Listed below are the longitudinal speed of sound, bulk modulus and shear modulus of 12 crystals of four elements, as calculated with MACE-MPA-0 using MACE.

| crystal | structure | longitudinal speed of sound (km/s) | bulk modulus (GPa) | shear modulus (GPa) |
|---|---|---|---|---|
| Ta2Nb2CN3 | C2/m | 6.9 | 323.13 | 162 |
| ZrNbCN | P4/mmm | 8.1 | 288.98 | 144 |
| K2TaVO6 | P4/mmm | 7.7 | 175.04 | 114 |
| Y2ScAlO6 | R-3 | 7.0 | 143.09 | 75 |
| KScHf2O6 | Amm2 | 5.9 | 133.16 | 64 |
| Al3CoNiCu | Amm2 | 6.0 | 136.95 | 55 |
| Y2ScNbO7 | Cm | 6.1 | 102.20 | 35 |
| NiAu2PtSi4 | Pm | 3.7 | 93.70 | 25 |
| ZrHf2VO8 | Pmm2 | 5.8 | 112.87 | 23 |
| AlGaIn2Se6 | R3 | 3.8 | 61.09 | 14 |
| AlSb3As2P2 | Pmm2 | 3.5 | 44.27 | 13 |
| Mg6Si2SO | C2/m | 5.9 | 61.13 | 12 |

With 8.1 km/s, ZrNbCN has the highest longitudinal speed of sound of all crystals in the table, whereas the longitudinal speed of sound of AlSb3As2P2 is lowest, at 3.5 km/s. Where the longitudinal speed of sound is higher, the bulk modulus is mostly higher too. This trend is not followed by K2TaVO6 and Ta2Nb2CN3. For K2TaVO6, the longitudinal speed of sound is 7.7 km/s and the bulk modulus is 175.04 GPa, while for Ta2Nb2CN3 they are 6.9 km/s and 323.13 GPa. Thus the longitudinal speed of sound of K2TaVO6 is higher, but its bulk modulus is lower. The 3 crystals that contain niobium have a mean longitudinal speed of sound of 7.0 km/s, whereas the mean for the remaining crystals is 5.5 km/s.